For 10 films with (001) faces, band gap, ionisation energy and electron affinity were computed using PBE+D3 in CP2K, and the results are collected below. Structures used here were first relaxed at the PBE level.

| crystal | crystal structure | film | band gap (eV) | ionisation energy (eV) | electron affinity (eV) |
|---|---|---|---|---|---|
| SiO2(001) | – | 9 Å, O at the surface | 3.508 | 8.111 | 4.60 |
| AlPO4(001) | P2_1 | 9.0 Å | 3.702 | 7.808 | 4.11 |
| KClO4(001) | Pnma | 11.2 Å | 5.401 | 7.318 | 1.92 |
| SiGeO4(001) | P2_1/c | 9.4 Å | 2.488 | 7.136 | 4.65 |
| Si5S2O8(001) | – | 9 Å, S at the surface | 2.826 | 7.070 | 4.24 |
| Si5Se2O8(001) | – | 9 Å, Se at the surface | 2.374 | 6.434 | 4.06 |
| SrSnO3(001) | Pnma | 8.7 Å | 1.012 | 5.995 | 4.98 |
| Si5Te2O8(001) | – | 9 Å, Te at the surface | 1.515 | 5.561 | 4.05 |
| AgP2(001) | P2_1/c | 18.1 Å | 0.270 | 5.267 | 5.00 |
| ZnAs(001) | Pbca | 7.6 Å | 0.853 | 4.753 | 3.90 |

Broadly, where the band gap is larger, the ionisation energy is higher too. KClO4(001) and SiO2(001) go against this: KClO4(001) has the larger band gap (5.401 eV against 3.508 eV), yet its ionisation energy is lower, 7.318 eV against 8.111 eV. Between AgP2(001) (0.270 eV) and KClO4(001) (5.401 eV) lies the whole spread of band gap in this table.